The table below lists the volume per atom, density of states near the Fermi level, density and formation energy of 10 crystals of space group Cmm2, calculated with PBEsol in GPAW 26.7.0.

<table>
<tr><th>crystal</th><th>volume per atom (Å³)</th><th>DOS within 0.2 eV of the Fermi level (states/eV per atom)</th><th>density (g/cm³)</th><th>formation energy (eV/atom)</th></tr>
<tr><td>Ta2ReW3</td><td>16.1</td><td>0.528</td><td>18.93</td><td>-0.04</td></tr>
<tr><td>Ta2W3Mo</td><td>16.2</td><td>0.501</td><td>17.23</td><td>-0.04</td></tr>
<tr><td>Ta2NbW3</td><td>16.5</td><td>0.732</td><td>16.83</td><td>-0.03</td></tr>
<tr><td>Co5Ir3</td><td>11.9</td><td>1.403</td><td>15.21</td><td>0.05</td></tr>
<tr><td>Nb2WMo3</td><td>16.0</td><td>0.566</td><td>11.36</td><td>-0.04</td></tr>
<tr><td>NbAu3Te2S2</td><td>25.1</td><td>0.277</td><td>8.28</td><td>-0.08</td></tr>
<tr><td>Si5Sn2Pb</td><td>25.3</td><td>0.085</td><td>4.79</td><td>0.22</td></tr>
<tr><td>Si3Ge2SnC2</td><td>16.2</td><td>0.215</td><td>4.76</td><td>0.35</td></tr>
<tr><td>Si4GeSn3</td><td>25.3</td><td>0.040</td><td>4.44</td><td>0.12</td></tr>
<tr><td>Si5C3</td><td>12.2</td><td>0.345</td><td>2.99</td><td>0.44</td></tr>
</table>

As a rule, though not without exceptions, a higher formation energy goes together with a lower density in this table. One departure from the trend: Ta2NbW3 has a higher formation energy than NbAu3Te2S2 (-0.03 eV/atom versus -0.08 eV/atom), while its density is higher (16.83 g/cm³ versus 8.28 g/cm³). Of the crystals listed, 4 contain silicon. Their mean density is 4.25 g/cm³, while the others have a mean of 14.64 g/cm³.